**Distance to the site's neighbours and change in volume per atom of point defects in crystals that contain selenium, calculated values**

Using PBE+D3(BJ) in the unnamed code, we calculated the distance to the site's neighbours and change in volume per atom of 7 point defects in crystals that contain selenium, which the table below summarizes.

```
crystal    crystal structure                      defect  mean distance to neighbours (Å)  change in volume (%)
Ga2TeSe                P-6m2  As-doped, cell of 32 atoms                            2.430                  -2.2
Pt3Se4S2                P3m1   P-doped, cell of 36 atoms                            2.423                  -0.4
Sb4Te3Se3                 Pm   P-doped, cell of 40 atoms                            2.903                  -2.2
PtSeS                   C2/m                    12.5% Sb                            2.652                   3.6
VWSeS3                  P3m1                      25% Cl                            2.418                  -0.9
Zr2TeSe2S               P3m1   P-doped, cell of 36 atoms                            2.515                   0.6
Se                    P3_221                    5.56% Sb                            2.662                   0.3
```

The distance to the site's neighbours spans from 2.418 Å for VWSeS3 with 25% Cl to 2.903 Å for P-doped Sb4Te3Se3. The change in volume per atom and the distance to the site's neighbours show no clear relation in this set.